## Overview of surface energy, density of states near the Fermi level and mean nearest-neighbour distance in films that contain titanium

The table lists the surface energy, density of states near the Fermi level and mean nearest-neighbour distance of 10 films that contain titanium, calculated with PBEsol in Quantum ESPRESSO.

```
crystal         crystal structure    film  surface energy (J/m²)  DOS within 0.2 eV of the Fermi level (states/eV per atom)  mean nearest-neighbour distance (Å)
TiNbC2(11-20)                R-3m   7.7 Å                    3.7                                                      0.352                                2.107
TiW2(11-20)             CdI2 type   6.7 Å                    3.0                                                      1.146                                2.654
ZrTi2N3(10-10)              P-3m1   8.0 Å                    2.9                                                      0.540                                2.017
TiAlRu2(110)              Heusler   8.5 Å                    2.6                                                      0.698                                2.532
ZrTi2C(11-20)            P6_3/mmc   6.1 Å                    2.5                                                      1.186                                2.248
TiP(11-20)               P6_3/mmc   8.6 Å                    2.0                                                      0.685                                2.374
TiS(11-20)                WC type   6.4 Å                    1.9                                                      0.895                                2.388
Ti2CN(110)                 P4/mmm   4.2 Å                    1.8                                                      0.356                                2.056
TiGe2(001)                   Fddd  10.9 Å                    1.8                                                      0.717                                2.610
TiNiSi2(100)                 Pmmn   7.7 Å                    1.5                                                      0.549                                2.330
```

At 1.186 states/eV per atom, the density of states near the Fermi level of ZrTi2C(11-20) is the highest in the set. The density of states near the Fermi level of TiNbC2(11-20), 0.352 states/eV per atom, is the lowest. The density of states near the Fermi level mostly increases along with the mean nearest-neighbour distance, with some exceptions. One exception is TiAlRu2(110) compared with ZrTi2C(11-20). Its mean nearest-neighbour distance of 2.532 Å exceeds the 2.248 Å of ZrTi2C(11-20), while its density of states near the Fermi level of 0.698 states/eV per atom is lower than the 1.186 states/eV per atom of ZrTi2C(11-20).